### Results on distance to the site's neighbours and change in volume per atom for manganese-doped crystals

Listed here are 11 manganese-doped crystals with their distance to the site's neighbours and change in volume per atom, each obtained from a PBE calculation in VASP.

| crystal | crystal structure | defect | mean distance to neighbours (Å) | change in volume (%) |
|---|---|---|---|---|
| GaAlN2 | P3m1 | Mn-doped, cell of 32 atoms | 1.98 | 0.8 |
| BiFeO3 | R3c | Mn-doped, cell of 30 atoms | 2.01 | −0.3 |
| MgZn3O4 | Amm2 | Mn-doped, cell of 32 atoms | 2.05 | 0.6 |
| TiNbCN | R3m | Mn-doped, cell of 28 atoms | 2.18 | −0.4 |
| TiNb2CN2 | P-3m1 | Mn-doped, cell of 24 atoms | 2.19 | 0.4 |
| Li2TaNbO6 | R3 | Mn-doped, cell of 40 atoms | 2.21 | 1.3 |
| NaLiTaNbO6 | R3 | Mn-doped, cell of 40 atoms | 2.26 | −1.1 |
| CoNi2Si6 | P-3m1 | Mn-doped, cell of 36 atoms | 2.32 | 0.4 |
| Ir2P | antifluorite | Mn-doped, cell of 24 atoms | 2.47 | −0.2 |
| V3Co | Pm-3n | Mn-doped, cell of 32 atoms | 2.59 | 0.1 |
| ZnCdTe2 | P3m1 | Mn-doped, cell of 36 atoms | 2.75 | 0.3 |

Among these crystals, Mn-doped Li2TaNbO6 has the largest change in volume per atom (1.3 %) and Mn-doped NaLiTaNbO6 the smallest (−1.1 %). As far as this table goes, knowing the change in volume per atom says little about the distance to the site's neighbours.